**Table of surface energy and mean nearest-neighbour distance for films with (100) faces that contain oxygen**

Using the chgnet package with CHGNet 0.3.0, we computed surface energy and mean nearest-neighbour distance for 13 films with (100) faces that contain oxygen. The values follow.

```
crystal        crystal structure    film  surface energy (J/m²)  mean nearest-neighbour distance (Å)
TiVO4(100)                 I-4m2   3.7 Å                  0.363                               1.8547
TiIrO4(100)                 Cmmm  12.8 Å                  0.703                               1.9570
ScGaO3(100)                 Pnma   5.4 Å                  0.928                               1.9250
GeSnO4(100)                I-4m2   7.8 Å                  0.530                               1.9089
SnO2(100)               P4_2/mnm   7.2 Å                  0.935                               2.0530
HfO2(100)               I4_1/amd   8.0 Å                  0.873                               1.9984
TiO(100)                    C2/m   9.7 Å                  0.735                               1.9445
Li2VAlO4(100)               Pmmn   4.0 Å                  0.400                               1.8681
SrTiO3(100)               I4/mcm  11.1 Å                  0.783                               2.0065
IrWO4(100)                  Cmmm   9.8 Å                  0.853                               1.9971
TaNbO5(100)               Pmn2_1   9.6 Å                  0.544                               1.8860
ZrTiO4(100)                I-4m2   5.9 Å                  0.551                               1.9138
SrCu2O3(100)                Cmmm   4.0 Å                  0.662                               1.9809
```

Where the mean nearest-neighbour distance is larger, the surface energy is usually higher too. An exception: SrTiO3(100) has the larger mean nearest-neighbour distance (2.0065 Å against 1.9250 Å for ScGaO3(100)) but a lower surface energy (0.783 J/m² against 0.928 J/m²). Of all entries, SnO2(100) has the highest surface energy, at 0.935 J/m², and TiVO4(100) the lowest, at 0.363 J/m².